**Maximum gap near the Fermi level and defect formation energy of point defects in crystals that contain potassium, calculated values**

I computed the maximum gap near the Fermi level and defect formation energy for 8 point defects in crystals that contain potassium with LDA, using VASP, and collect the results in the following table.

| crystal | crystal structure | defect | max. gap near the Fermi level (eV) | defect formation energy (eV) |
|---|---|---|---|---|
| KMgSb | P4/nmm | Sb vacancy, cell of 23 atoms | 0.6 | 3.26 |
| RbKSn2O3 | R-3m | K vacancy, cell of 27 atoms | 1.1 | 2.84 |
| K2Se | antifluorite | Se interstitial, cell of 25 atoms | 1.3 | 0.56 |
| K2PdC2 | P-3m1 | Pd vacancy, cell of 29 atoms | 1.5 | 1.70 |
| CsKO | half-Heusler | K-on-Cs antisite, cell of 48 atoms | 1.7 | -0.19 |
| K2TaNbO6 | P4/mmm | O vacancy (next to 2 Ta), cell of 29 atoms | 1.8 | 6.21 |
| KLaTi2O6 | P4/mmm | O vacancy (site 3 of 3), cell of 39 atoms | 2.2 | 6.28 |
| RbKIBr | R3m | Br-on-I antisite, cell of 28 atoms | 3.7 | -0.42 |

The defect formation energy ranges from -0.42 eV for the Br-on-I antisite in RbKIBr up to 6.28 eV for the O vacancy in KLaTi2O6. Sorting the crystals by defect formation energy does not bring their maximum gap near the Fermi level into any recognisable order. The mean defect formation energy is 3.79 eV among the 4 crystals that contain oxygen and 1.27 eV among the others. For these neutral defects, the energies assume that atoms are exchanged with the pure elements.